Below are calculated values for 12 crystals that contain phosphorus. The table gives the elastic constant C13, elastic constant C12 and volume per atom, computed with SevenNet-l3i5 in SevenNet. Some of these crystals exist only on paper. The calculations do not show whether all of them can be made.

| crystal | structure | C13 (GPa) | C12 (GPa) | volume per atom (Å³) |
|---|---|---|---|---|
| ZrNiP | P-62m | 142.58 | 162 | 14.5 |
| LiIn3P2Te2 | P-4m2 | 20.06 | 16 | 30.0 |
| Mo4P2C | P-62m | 217.29 | 252 | 13.3 |
| Ba3CdP2O | P4/mmm | 16.24 | 18 | 32.7 |
| Mn3Ni3SbP2 | P-6 | 120.08 | 121 | 12.6 |
| SrHfP2 | R-3m | 60.13 | 49 | 22.9 |
| Ta2VWP4 | P3m1 | 176.61 | 130 | 15.1 |
| AlGa2P3 | P3m1 | 42.00 | 51 | 20.8 |
| In3AsPN | P3m1 | 42.82 | 42 | 23.6 |
| In2SbP | P3m1 | 27.59 | 31 | 31.6 |
| Ca3TiP2C | P-6m2 | 54.74 | 67 | 21.8 |
| Mn3Ni3GeP2 | P-6 | 136.71 | 128 | 11.9 |

The elastic constant C13 and the elastic constant C12 tend to rise together. A higher elastic constant C13 usually comes with a higher elastic constant C12. LiIn3P2Te2 and Ba3CdP2O go against this. LiIn3P2Te2 has a higher elastic constant C13 (20.06 GPa against 16.24 GPa), yet its elastic constant C12 is lower (16 GPa against 18 GPa). The 3 crystals that contain indium have a mean elastic constant C12 of 30 GPa. The others have a mean of 109 GPa. The highest elastic constant C12 belongs to Mo4P2C, at 252 GPa. The lowest belongs to LiIn3P2Te2, at 16 GPa.